### Minimum direct gaps across crystals of space group Cmmm

The table below collects the minimum direct gaps for 6 crystals of space group Cmmm, computed with HSE06@PBE in GPAW. Before any of these calculations, the crystal structures had been relaxed with r2SCAN+D3(BJ), which is another method. Mean atomic mass is different: there is no calculation behind it, just the chemical formula.

| crystal | mean atomic mass (u) | minimum direct gap (eV) |
|---|---|---|
| AuBiF4 | 80 | 1.814 |
| AuAsF4 | 58 | 2.567 |
| GaAuF4 | 57 | 1.856 |
| AlAuF4 | 50 | 2.376 |
| H | 1 | 10.344 |
| AuSbF4 | 66 | 2.033 |

There's a trend here: go to a larger minimum direct gap and the mean atomic mass tends to be lower. One exception is AuAsF4 against GaAuF4: AuAsF4 has the larger minimum direct gap (2.567 eV against 1.856 eV), yet its mean atomic mass is higher, 58 u against 57 u. For AuAsF4 2.567 eV, AuSbF4 2.033 eV, AuBiF4 1.814 eV, where one element steps down a group, the minimum direct gap decreases from each crystal to the next.